**Point defects in crystals that contain phosphorus and their computed outward shift of the neighbours and defect formation energy**

For 6 point defects in crystals that contain phosphorus, we calculated outward shift of the neighbours and defect formation energy with PET-OMat-S as implemented in UPET 0.3.1, and the results are collected below.

```json
[
  {"crystal": "AlB4P2N3", "crystal structure": "Cm", "defect": "N vacancy (site 2 of 3), cell of 29 atoms", "mean outward shift of neighbours (Å)": 0.27, "defect formation energy (eV)": 4.201},
  {"crystal": "AlPt5P", "crystal structure": "P4/mmm", "defect": "Al-on-P antisite, cell of 28 atoms", "mean outward shift of neighbours (Å)": 0.04, "defect formation energy (eV)": -0.562},
  {"crystal": "Fe3P", "crystal structure": "I-4", "defect": "P-on-Fe antisite (next to 12 Fe and 2 P), cell of 32 atoms", "mean outward shift of neighbours (Å)": 0.02, "defect formation energy (eV)": 1.758},
  {"crystal": "GaAlP2", "crystal structure": "P3m1", "defect": "Al vacancy, cell of 35 atoms", "mean outward shift of neighbours (Å)": -0.07, "defect formation energy (eV)": 4.964},
  {"crystal": "B5P4N", "crystal structure": "Cm", "defect": "B vacancy (site 1 of 5), cell of 29 atoms", "mean outward shift of neighbours (Å)": -0.07, "defect formation energy (eV)": 3.703},
  {"crystal": "Al3InP4", "crystal structure": "Amm2", "defect": "P-on-In antisite, cell of 32 atoms", "mean outward shift of neighbours (Å)": -0.14, "defect formation energy (eV)": 1.788}
]
```

Knowing the defect formation energy of a crystal here tells you little about its outward shift of the neighbours. At one end of the outward shift of the neighbours range we find the N vacancy in AlB4P2N3 with 0.27 Å, and at the other end the P-on-In antisite in Al3InP4 with -0.14 Å.